**Gap between filled and empty levels and maximum atomic spin moment of point defects in crystals that contain silicon**

The table below lists the gap between filled and empty levels and maximum atomic spin moment of 9 point defects in crystals that contain silicon, as calculated with r2SCAN in VASP. The crystal structures had been relaxed with PBEsol before these calculations.

| crystal | crystal structure | defect | gap between filled and empty levels (eV) | max. spin moment of an atom (μB) |
|---|---|---|---|---|
| LuNbSi2O8 | I-4m2 | Ga-doped, cell of 36 atoms | 0.000 | 0.15 |
| SiGe | zinc blende | Co-doped, cell of 32 atoms | 0.000 | 1.22 |
| Si4SnC5 | Cm | C vacancy (site 1 of 5), cell of 29 atoms | 0.000 | 0.17 |
| SiGeO4 | Cmmm | Ge vacancy, cell of 23 atoms | 0.000 | 0.57 |
| Si3Ge3N8 | Cc | Ge vacancy (site 3 of 3), cell of 27 atoms | 0.123 | 0.39 |
| Hf3Si3N8 | R3 | In-doped, cell of 28 atoms | 0.639 | 0.44 |
| Si2SnO6 | C2 | Sn vacancy, cell of 35 atoms | 1.593 | 0.73 |
| Si2GeN4 | Cc | C-doped, cell of 28 atoms | 1.630 | 0.38 |
| Si3N4 | P31c | C-doped, cell of 28 atoms | 1.750 | 0.39 |

The 4 crystals that contain nitrogen have a mean gap between filled and empty levels of 1.035 eV, the others one of 0.319 eV. No clear relation between the maximum atomic spin moment and the gap between filled and empty levels is seen in this table.